All values of distance to the site's neighbours, maximum gap near the Fermi level and change in volume per atom in the table refer to 7 point defects in crystals that contain barium and were computed with Quantum ESPRESSO at the PBE level.

```
crystal     crystal structure                      defect  mean distance to neighbours (Å)  max. gap near the Fermi level (eV)  change in volume (%)
Ba2SrTi3O9                 Pm                     5.56% N                            2.049                               0.351                  1.82
BaTiO3                   Amm2                      25% Ga                            2.054                               2.553                 -1.57
BaSrTi2O6                P4mm   P-doped, cell of 40 atoms                            2.269                               0.949                  5.17
BaF2                 fluorite                    12.5% Cs                            2.940                               6.554                  3.27
BaZr2PbO6                Pmm2  Sr-doped, cell of 40 atoms                            2.962                               3.381                 -0.43
BaCdSbF                P4/nmm                    12.5% Te                            3.075                               0.265                  0.51
BaO2                   I4/mmm                      25% Cl                            3.190                               2.932                 32.78
```

No systematic connection between the distance to the site's neighbours and the maximum gap near the Fermi level is apparent in these data. The distance to the site's neighbours of BaF2 with 12.5% Cs (2.940 Å) is close to that of Sr-doped BaZr2PbO6 (2.962 Å), yet the two differ markedly in maximum gap near the Fermi level, with 6.554 eV against 3.381 eV.